Crystals that contain silicon: formation energy, mean nearest-neighbour distance and effective electron mass

Below are the formation energy, mean nearest-neighbour distance and effective electron mass of 17 crystals that contain silicon. Each value was computed with r2SCAN in VASP.

| crystal | structure | formation energy (eV/atom) | mean nearest-neighbour distance (Å) | electron mass (mₑ) |
|---|---|---|---|---|
| Ti4PdPt3Si3Sn | R3m | -0.93 | 2.54 | 0.65 |
| Ga2SiSe | I-42d | -0.31 | 2.43 | 0.19 |
| Si5Ge6Sn | Pm | 0.05 | 2.41 | 0.28 |
| Si10GeSn | Pm | 0.05 | 2.38 | 0.26 |
| Si2Sn2Se7S | P1 | -0.48 | 2.29 | 0.85 |
| Cs2SiCl3F3 | Fmm2 | -2.59 | 2.27 | 0.57 |
| Cu2HgSiS4 | I-42m | -0.50 | 2.24 | 0.18 |
| HfSi2N4 | Imma | -1.12 | 1.86 | 0.39 |
| ZrSi2GeO8 | Pm | -2.72 | 1.83 | 0.75 |
| Zn4Si3GeN8 | P1 | -0.84 | 1.82 | 0.30 |
| LuYSi2O7 | C2/c | -3.54 | 1.74 | 0.51 |
| SrHfSi3O9 | P-6c2 | -3.35 | 1.72 | 0.52 |
| CdSi2SnO7 | C2 | -2.44 | 1.72 | 0.38 |
| SnSiO4 | P4_122 | -2.14 | 1.70 | 0.57 |
| TiSi2SnO8 | P3m1 | -2.65 | 1.65 | 1.11 |
| Si3Ge2O10 | Imm2 | -2.49 | 1.64 | 0.67 |
| ZrSi3O8 | Fmm2 | -3.12 | 1.64 | 0.74 |

Of the crystals in the table, 8 contain oxygen. Their mean formation energy is -2.81 eV/atom, against -0.74 eV/atom for the remaining crystals. There is a general tendency for the mean nearest-neighbour distance to be larger where the formation energy is higher. Si3Ge2O10 and LuYSi2O7 run against this tendency. Although the formation energy of Si3Ge2O10 is higher, -2.49 eV/atom as against -3.54 eV/atom, its mean nearest-neighbour distance (1.64 Å) is smaller than that of LuYSi2O7 (1.74 Å).